**Table of volume per atom and band gap for crystals that contain lanthanum**

All values in the table were calculated with PBE in VASP and give the volume per atom and band gap of 7 crystals that contain lanthanum.

```
crystal     structure  volume per atom (Å³)  band gap (eV)
La2CoNi           R3m                 25.95            0.0
La2CuHgSb4      P-4m2                 26.73            0.0
NaLaTi2Se6       Amm2                 25.79            0.0
LaNbSn2O6      P4/mmm                 16.41            0.0
La2Ti2O7       Cmc2_1                 13.00            2.9
La3YO6             Cm                 15.92            3.9
LaScF6          P-3m1                 15.25            5.1
```

The volume per atom is largest for La2CuHgSb4 (26.73 Å³) and smallest for La2Ti2O7 (13.00 Å³). The crystals with a larger band gap mostly have a smaller volume per atom. Against this tendency, La3YO6 has a larger band gap than La2Ti2O7 (3.9 eV and 2.9 eV) and still a larger volume per atom (15.92 Å³ and 13.00 Å³).